For 13 crystals of the CsCl type, the elastic constant C12, lattice parameter a and Young's modulus were calculated with PBEsol using SIESTA, and the results are collected in the following table.

\begin{tabular}{lrrr}
\hline
crystal & C12 (GPa) & a (Å) & Young's modulus (GPa) \\
\hline
TlBr & 20.62 & 3.922 & 33.8 \\
LiPb & 30.85 & 3.524 & 35.9 \\
LaMg & 32.58 & 3.903 & 59.6 \\
LaZn & 39.23 & 3.686 & 66.3 \\
LiAg & 48.97 & 3.110 & 49.5 \\
ScCd & 75.12 & 3.463 & 95.1 \\
MnZn & 109.82 & 2.930 & 126.0 \\
TiFe & 113.20 & 2.921 & 259.2 \\
AgHg & 122.29 & 3.324 & 58.1 \\
VMn & 142.57 & 2.841 & 352.2 \\
RuSi & 142.94 & 2.918 & 319.7 \\
AlPd & 143.71 & 3.050 & 148.4 \\
CoGe & 150.04 & 2.889 & 95.0 \\
\hline
\end{tabular}

Where the Young's modulus is higher, the lattice parameter a is mostly smaller. For LaZn and LiAg the tendency does not hold. With 66.3 GPa, the Young's modulus of LaZn is higher than the 49.5 GPa of LiAg, yet its lattice parameter a, 3.686 Å, is larger than 3.110 Å.